## Table of net spin moment per atom and mean nearest-neighbour distance for crystals of three elements

Below are the net spin moment per atom and mean nearest-neighbour distance of 15 crystals of three elements. None of these numbers are measured. They come from PBEsol calculations done in VASP. The average atomic mass is just a consequence of the composition, so it is not an output of the calculations.

```
crystal    structure  net moment per atom (μB)  mean nearest-neighbour distance (Å)  mean atomic mass (u)
MnFe2Co         P2/m                     1.859                                 2.40                 56.39
Sm2CuO4       I4/mmm                     1.402                                 2.13                 61.18
BiFeO3          P4mm                     0.941                                 1.98                 62.56
CaCr4O8         R-3m                     0.769                                 1.97                 28.93
NdPt2Si2      I4/mmm                     0.684                                 2.56                118.11
MnZn2Ge2        Imm2                     0.584                                 2.46                 66.19
GdGa8Ru4      I4/mmm                     0.530                                 2.62                 86.10
Ni2PdPt          R3m                     0.486                                 2.50                104.72
HfV3O8            Pm                     0.250                                 1.81                 38.28
Sr2CoAg       P4/mmm                     0.167                                 3.16                 85.51
Al2Ni3Pt3       Fmmm                     0.126                                 2.60                101.91
Nb3VO8          C222                     0.048                                 1.96                 38.14
SrMnBi2       I4/mmm                     0.000                                 3.05                140.13
MgMn3S4        P-4m2                     0.000                                 2.34                 39.67
MnCuS2          R-3m                     0.000                                 2.17                 45.65
```

At the top end of the mean nearest-neighbour distance column sits Sr2CoAg with 3.16 Å. At the bottom end sits HfV3O8 with 1.81 Å. On the whole, the mean nearest-neighbour distance rises along with the mean atomic mass: where the mean atomic mass is higher, the mean nearest-neighbour distance is usually larger too. NdPt2Si2 goes against this. Its mean atomic mass is higher than that of Sr2CoAg (118.11 u against 85.51 u), yet its mean nearest-neighbour distance is smaller (2.56 Å against 3.16 Å).